For 15 crystals that contain sulfur, the effective hole mass, formation energy and effective electron mass were calculated with r2SCAN+D3(BJ). The calculations were performed with GPAW, and the results are collected in the table. The mean atomic mass is not a calculated quantity. It follows directly from the chemical formula.

```
crystal,structure,hole mass (mₑ),formation energy (eV/atom),electron mass (mₑ),mean atomic mass (u)
Ge3SnSe4S4,P1,0.57,-0.3907,0.64,65.06
Sb2S3,Pnma,0.64,-0.3917,0.42,67.94
GeSn3Se4S4,P1,0.59,-0.4135,0.29,72.74
SnSeS,Pm,0.53,-0.5144,0.55,76.58
GaIn3Te2SeS,P3m1,0.29,-0.5209,0.13,97.55
PtSnS4,P2/m,0.86,-0.5767,0.51,73.67
Ga4TeSe2S,P3m1,0.27,-0.6205,0.18,74.56
In4TeSeS2,Pm,0.30,-0.6446,0.16,91.25
GaIn3TeSeS2,P3m1,0.30,-0.6482,0.16,85.61
Ga4In4Se7S,P3m1,0.43,-0.6667,0.16,82.69
Ga3In5Se5S3,Pm,0.31,-0.6900,0.16,79.64
W3MoTe2SeS5,Pm,0.92,-0.7361,0.66,95.16
W3MoTeSe3S4,Pm,0.87,-0.7607,0.58,95.02
Mo4TeSe4S3,P3m1,1.16,-0.7922,0.57,76.96
MgCd3Se2S2,Cmm2,0.43,-0.9799,0.17,72.95
```

Of the crystals listed, Mo4TeSe4S3 has the largest effective hole mass (1.16 mₑ) and Ga4TeSe2S the smallest effective hole mass (0.27 mₑ). In general, a larger effective hole mass is accompanied by a larger effective electron mass. Counter to this tendency, the effective electron mass of Ga4In4Se7S (0.16 mₑ) is smaller than that of Ga4TeSe2S (0.18 mₑ), even though the effective hole mass of Ga4In4Se7S is larger (0.43 mₑ vs 0.27 mₑ).